The elastic constant C12, Debye temperature, formation energy and elastic constant C11 of crystals that contain tin

Here we look at 8 crystals that contain tin. For each one, the table gives the elastic constant C12, Debye temperature, formation energy and elastic constant C11 as calculated with r2SCAN+rVV10 using the unnamed code.

```
crystal             C12 (GPa)  elastic Debye temperature (K)  formation energy (eV/atom)  C11 (GPa)
HfAl2SnO6 (P4/mmm)      160.7                          653.2                     -2.7336      383.5
MgZnSn2O6 (R3)          146.7                          502.6                     -2.0854      314.9
ZrTiSn2O6 (R3m)         125.3                          391.1                     -2.6057      243.7
TiSnPb2O6 (P4mm)         87.9                          386.8                     -2.1300      288.1
ZrTiSnPbO6 (R3m)        120.2                          368.5                     -2.6354      246.5
CdSn2Se2S (P3m1)         44.8                          232.8                     -0.5215       96.2
GeSn2Se2S (P3m1)         24.8                          227.9                     -0.3613       91.5
Sn3TeSeS (P3m1)          25.0                          190.0                     -0.3919       87.7
```

A quick scan shows that the Debye temperature ranges from 190.0 K for Sn3TeSeS up to 653.2 K for HfAl2SnO6. As a general pattern, the elastic constant C12 tends to be higher where the Debye temperature is higher. Some crystals may not follow it. Exceptions do occur, such as TiSnPb2O6 compared with ZrTiSnPbO6. With 386.8 K against 368.5 K, TiSnPb2O6 has the higher Debye temperature, but its elastic constant C12 (87.9 GPa) is lower than that of ZrTiSnPbO6 (120.2 GPa). Here is another way to group the data. Taking only the 3 crystals that contain sulfur, the mean Debye temperature is 216.9 K. All the others give 460.4 K.